# Calculated mean nearest-neighbour distance and work function of films with (0001) faces

The table below lists the mean nearest-neighbour distance and work function of 7 films with (0001) faces, as calculated with PBE in Quantum ESPRESSO.

<table>
<tr><th>crystal</th><th>crystal structure</th><th>film</th><th>mean nearest-neighbour distance (Å)</th><th>work function (eV)</th></tr>
<tr><td>MnNiO3(0001)</td><td>R-3</td><td>4.6 Å</td><td>1.8506</td><td>5.194</td></tr>
<tr><td>Co(0001)</td><td>hcp</td><td>17.8 Å</td><td>2.4561</td><td>4.974</td></tr>
<tr><td>Cu(0001)</td><td>–</td><td>13 Å, Cu at the surface</td><td>2.5560</td><td>4.769</td></tr>
<tr><td>Li2AgBi(0001)</td><td>–</td><td>8 Å, Ag at the surface</td><td>2.6730</td><td>3.321</td></tr>
<tr><td>WSn2(0001)</td><td>P6_222</td><td>10.0 Å</td><td>2.7867</td><td>4.200</td></tr>
<tr><td>Cd(0001)</td><td>hcp</td><td>15.9 Å</td><td>3.0324</td><td>3.817</td></tr>
<tr><td>In(0001)</td><td>P6_3/mmc</td><td>5.5 Å</td><td>3.3834</td><td>3.934</td></tr>
</table>

- At the upper end of the range, MnNiO3(0001) reaches a work function of 5.194 eV. At the lower end stands Li2AgBi(0001), with 3.321 eV.
- In general, the larger the work function, the smaller the mean nearest-neighbour distance, with some exceptions.
- This does not hold for In(0001) and Li2AgBi(0001). The work function is 3.934 eV for In(0001) and 3.321 eV for Li2AgBi(0001), while the mean nearest-neighbour distance is 3.3834 Å and 2.6730 Å, so the mean nearest-neighbour distance of In(0001) is larger.